The table below covers 9 point defects in crystals that contain gallium and gives the maximum atomic spin moment and maximum gap near the Fermi level of each. PBE calculations in VASP 6.6.1 supply every value.

```
crystal     crystal structure                                                    defect  max. spin moment of an atom (μB)  max. gap near the Fermi level (eV)
GaFe3O6                    R3                                Pb-doped, cell of 40 atoms                             3.782                               0.355
GaCuW2O8                   P2          Cu-on-W antisite (6-fold site), cell of 24 atoms                             0.671                               1.434
Be2Al3GaO8                 Pm                                Cd-doped, cell of 42 atoms                             0.452                               3.270
GaAl3N4                    Pm                              Ga vacancy, cell of 31 atoms                             0.428                               2.657
ScGaIn2O6                  R3                              Sc vacancy, cell of 39 atoms                             0.427                               1.694
GaN               zinc blende                              Ga vacancy, cell of 31 atoms                             0.424                               1.050
AlGa5Se6                    –  Se-on-Ga antisite (site 3 of 3), sheet, cell of 36 atoms                             0.310                               0.701
GaS                         –                       Ga vacancy, sheet, cell of 35 atoms                             0.159                               1.661
GaCuO2               P6_3/mmc                                                  12.5% Zn                             0.106                               0.766
```

Knowing the maximum gap near the Fermi level of a crystal here tells little about its maximum atomic spin moment. At 3.270 eV, the maximum gap near the Fermi level of Cd-doped Be2Al3GaO8 is the largest in the table. Pb-doped GaFe3O6 sits at the other end with 0.355 eV.